## Net spin moments per atom for crystals that contain oxygen

The table below gives the net spin moments per atom of 12 crystals that contain oxygen, which I calculated with LAK in VASP. Unlike the other columns, the mean atomic mass is fixed by the formula.

| crystal | structure | net moment per atom (μB) | mean atomic mass (u) |
|---|---|---|---|
| TaNb2VO8 | Cmmm | 0.3 | 45.47 |
| SrRu2PbO6 | P4/mmm | 0.4 | 59.30 |
| Ba2LaRuO6 | P-1 | 0.3 | 61.06 |
| Ba2TaRuO6 | P4/mmm | 0.1 | 65.27 |
| Gd2O3 | P6/mmm | 2.8 | 72.50 |
| SmO | rock salt | 3.0 | 83.18 |
| Sr2ZrFeO6 | Fm-3m | 0.2 | 41.83 |
| EuO | rock salt | 3.5 | 83.98 |
| V2WMoO10 | P-4 | 0.1 | 38.69 |
| BiFeO3 | cubic perovskite | 1.0 | 62.56 |
| La2AlRuO6 | Fm-3m | 0.1 | 50.19 |
| CaIrO3 | Cmcm | 0.2 | 56.06 |

On the whole, the mean atomic mass rises with the net spin moment per atom, though not for every pair. The tendency does not hold for TaNb2VO8 and Ba2TaRuO6. Although TaNb2VO8 has the larger net spin moment per atom, 0.3 μB compared with 0.1 μB, its mean atomic mass of 45.47 u is lower than the 65.27 u of Ba2TaRuO6. The 4 crystals that contain ruthenium have a mean net spin moment per atom of 0.2 μB, against 1.4 μB for the others.